Mean nearest-neighbour distance and density of states near the Fermi level of crystals that contain iron

Here we look at 10 crystals that contain iron. Their mean nearest-neighbour distance and density of states near the Fermi level were calculated with LDA, using GPAW, and are given in the table.

```
crystal                mean nearest-neighbour distance (Å)  DOS within 0.2 eV of the Fermi level (states/eV per atom)
ZnFeO2 (P-6m2)                                        1.95                                                      0.687
Cr2FeSe4 (C2/m)                                       2.34                                                      0.840
FeNi (CsCl type)                                      2.40                                                      1.589
MnAlFe2 (Heusler)                                     2.40                                                      0.732
GaFeCo2 (Heusler)                                     2.42                                                      0.396
ScFeGe (P-62m)                                        2.49                                                      0.694
GaFeAg2Te4 (I-4)                                      2.54                                                      0.682
FePd (CsCl type)                                      2.57                                                      1.500
Ti2MnAl2FePt2 (P-4m2)                                 2.57                                                      0.390
FeW3 (R-3m)                                           2.64                                                      0.850
```

The highest density of states near the Fermi level we found belongs to FeNi, at 1.589 states/eV per atom. The lowest belongs to Ti2MnAl2FePt2, at 0.390 states/eV per atom. The mean nearest-neighbour distance and the density of states near the Fermi level do not seem to be connected in any clear way here.